# Crystals that contain oxygen: minimum direct gaps

In the table, 7 crystals that contain oxygen are given with their minimum direct gaps, which were obtained from PBEsol calculations in Quantum ESPRESSO. The mean atomic mass is not a calculated result but follows from the formula.

```
crystal                minimum direct gap (eV)  mean atomic mass (u)
BaSrHfSnO6 (P4_2/mmc)                      3.4                    62
YAgO2 (P6_3/mmc)                           2.9                    57
HfTiO4 (C2)                                2.8                    48
La4ZrSi2O12 (R-3)                          3.9                    47
Sr2LiReO6 (I4/m)                           2.0                    46
TaNbV2O10 (P4)                             1.8                    38
Sc3SbO6 (R3)                               2.7                    35
```

Among the listed crystals, the minimum direct gap is largest for La4ZrSi2O12, at 3.9 eV, and smallest for TaNbV2O10, at 1.8 eV. Crystals with a larger minimum direct gap tend to have a higher mean atomic mass as well. An exception is found for La4ZrSi2O12 and YAgO2: the minimum direct gap of La4ZrSi2O12 is larger (3.9 eV against 2.9 eV), yet its mean atomic mass is lower (47 u against 57 u).